### Band gap and effective hole mass calculated for crystals of space group Cm that contain sulfur

The table gives the band gap and effective hole mass calculated for 9 crystals of space group Cm that contain sulfur. The calculations were performed with SIESTA 5.4.2 at the LDA level. All calculations were performed on geometries previously relaxed with PBE+D3(BJ). The mean atomic mass was obtained from the formula and not from the calculations.

```
crystal     band gap (eV)  mean atomic mass (u)  hole mass (mₑ)
WTeS                0.856                 114.5           1.018
W2MoSe3S3           0.814                  88.5           0.750
W4Se5S3             0.800                 102.2           0.735
Ga6TeSe3S2          0.735                  70.6           0.229
WMo2Se3S3           0.734                  78.8           0.742
Ga5InSe4S2          0.723                  70.3           0.208
Bi4Te3S3            0.452                 131.5           0.341
Ga2In2Se3S          0.417                  79.8           0.145
In4TeSeS2           0.337                  91.2           0.130
```

A tendency for the band gap to be larger in crystals whose effective hole mass is larger can be seen in the table. Contrary to this tendency, WMo2Se3S3 has a larger effective hole mass than W4Se5S3 (0.742 mₑ against 0.735 mₑ), while its band gap is smaller (0.734 eV against 0.800 eV). The largest band gap in the table is found for WTeS (0.856 eV), and the smallest for In4TeSeS2 (0.337 eV). The 4 crystals that contain tungsten have a mean band gap of 0.801 eV, compared with 0.533 eV for the others.